The table lists the density, formation energy and mean nearest-neighbour distance of 11 crystals of space group Cm, calculated with PBEsol in VASP.

```
crystal      density (g/cm³)  formation energy (eV/atom)  mean nearest-neighbour distance (Å)
Sc2GaB3N6                3.8                      -0.907                                1.627
TiW2CN2                 12.7                      -0.893                                2.147
TaNbC2                  11.3                      -0.660                                2.213
AlGa5PN5                 5.3                      -0.578                                1.971
Al2GaP3                  2.9                      -0.515                                2.362
AlGa5As6                 5.0                      -0.331                                2.450
Cd3Cu3SeS5               5.1                      -0.323                                2.323
In4BiSb3                 6.1                      -0.028                                2.832
Ga3In3Sb2N4              6.7                       0.000                                2.136
InAg3                   10.1                       0.000                                2.847
GaSb11                   6.8                       0.028                                2.873
```

The formation energy tended to rise with the mean nearest-neighbour distance. One deviation concerned Al2GaP3 and Ga3In3Sb2N4. Although Al2GaP3 had the larger mean nearest-neighbour distance, with 2.362 Å against 2.136 Å, its formation energy (-0.515 eV/atom) was lower than that of Ga3In3Sb2N4 (0.000 eV/atom).